**The density and mean nearest-neighbour distance of crystals of two elements**

Calculations with MEAM in LAMMPS yield the density and mean nearest-neighbour distance of the 11 crystals of two elements in the table. Only the mean atomic mass is taken directly from the formula.

```
crystal    structure  mean atomic mass (u)  density (g/cm³)  mean nearest-neighbour distance (Å)
Li5Mg          P-6m2                  9.83             0.76                                 3.06
Y3Pd4            R-3                 98.91             8.10                                 2.84
TiAl          P4/nmm                 37.42             3.69                                 2.84
CuPt         WC type                129.31            15.50                                 2.66
TiV2     cubic Laves                 49.92             5.54                                 2.66
TiCo            R-3m                 53.40             6.69                                 2.54
CoCu3           Cmmm                 62.39             8.81                                 2.53
CoCu          P4/nmm                 61.24             8.78                                 2.52
Co7Cu         P4/mmm                 59.51             8.82                                 2.50
AlN      zinc blende                 20.49             3.27                                 1.89
Si5C3             Pm                 22.06             2.90                                 1.82
```

No evident pattern links the mean nearest-neighbour distance to the density among these crystals. The mean nearest-neighbour distance ranges from 1.82 Å for Si5C3 to 3.06 Å for Li5Mg.